This table holds calculated values of minimum direct gaps for 12 crystals that contain boron. The calculations used PBEsol0 and were run in VASP. Before these calculations, all structures were relaxed with a different method, PBE. The mean atomic mass listed here is derived from the formula rather than calculated.

| crystal | mean atomic mass (u) | minimum direct gap (eV) |
|---|---|---|
| BN (wurtzite) | 12.41 | 10.573 |
| AlB2N3 (I-4m2) | 15.10 | 5.624 |
| B3PN2 (Imm2) | 15.24 | 2.291 |
| B2PN (R3m) | 16.65 | 2.964 |
| Al7BN8 (Pm) | 19.48 | 5.900 |
| ScBN2 (Cm) | 20.95 | 2.394 |
| Al2BAsN4 (Pm) | 24.47 | 4.082 |
| AlGaBN3 (P3m1) | 24.92 | 5.278 |
| AlGaBP3 (P3m1) | 33.41 | 2.238 |
| InB3P4 (P-43m) | 33.89 | 1.257 |
| AlGaBAs3 (P3m1) | 55.38 | 1.317 |
| Al4B2Sb4AsP (P3m1) | 60.21 | 1.177 |

No crystal in the table exceeds the minimum direct gap of BN, and none falls below that of Al4B2Sb4AsP. As the mean atomic mass grows, the minimum direct gap tends to fall, though not in every case.

AlGaBN3 and B3PN2 go against this tendency. AlGaBN3 has the higher mean atomic mass (24.92 u against 15.24 u), yet its minimum direct gap, 5.278 eV, is larger than that of B3PN2, 2.291 eV. Along AlGaBN3 5.278 eV, AlGaBP3 2.238 eV, AlGaBAs3 1.317 eV, where a single element moves down its group, the minimum direct gap falls steadily. The 8 crystals that contain nitrogen have a mean minimum direct gap of 4.888 eV, the others one of 1.497 eV.